# Effective hole mass and volume per atom for a set of crystals of three elements

Here are 7 crystals of three elements with their effective hole mass and volume per atom, all calculated with PBE+U in the unnamed plane-wave code.

```
crystal           hole mass (mₑ)  volume per atom (Å³)
Zn4Te3Se (P-43m)            0.19                28.198
Zn4TeSe3 (P-43m)            0.21                25.217
TiSiO4 (R3m)                1.59                20.899
ZrGeO4 (Cmmm)               1.77                11.459
HfGeO4 (Cmmm)               1.77                11.331
HfGeO4 (P-42_1m)            2.04                11.297
SrCeO3 (P3m1)               3.47                15.723
```

The effective hole mass and the volume per atom mostly run against each other. A larger effective hole mass usually comes with a smaller volume per atom. Against this tendency, SrCeO3 has a larger effective hole mass than HfGeO4 (Cmmm) (3.47 mₑ against 1.77 mₑ) and yet a larger volume per atom (15.723 Å³ against 11.331 Å³). Zn4Te3Se has the largest volume per atom in the table, 28.198 Å³, and HfGeO4 (P-42_1m) the smallest, 11.297 Å³.